### The effective hole mass, effective electron mass and mean nearest-neighbour distance of crystals that contain germanium

This table gives the effective hole mass, effective electron mass and mean nearest-neighbour distance for 7 crystals that contain germanium. The values come from calculations with PBE, done in CP2K 2026.2.

| crystal | structure | hole mass (mₑ) | electron mass (mₑ) | mean nearest-neighbour distance (Å) |
|---|---|---|---|---|
| ZnCdGe2O6 | R3 | 2.838 | 0.2 | 1.96 |
| Si2GeSnO8 | Immm | 1.498 | 0.3 | 1.84 |
| SiGeSn2O8 | Immm | 1.568 | 0.2 | 1.89 |
| SiGeS2O2 | C2 | 1.292 | 0.8 | 1.84 |
| HfGeO3 | Amm2 | 0.858 | 0.6 | 1.97 |
| MgGeAsP | P-4 | 0.183 | 0.1 | 2.46 |
| SiGe | P2_1/m | 0.132 | 0.2 | 2.40 |

ZnCdGe2O6 and HfGeO3 have nearly the same mean nearest-neighbour distance, 1.96 Å and 1.97 Å. Their effective electron mass differs clearly, 0.2 mₑ against 0.6 mₑ. Most crystals with a larger mean nearest-neighbour distance have a smaller effective electron mass. The rule is not strict. HfGeO3 does not fit the pattern when set beside SiGeSn2O8. Its mean nearest-neighbour distance is larger (1.97 Å against 1.89 Å). Its effective electron mass is larger (0.6 mₑ against 0.2 mₑ).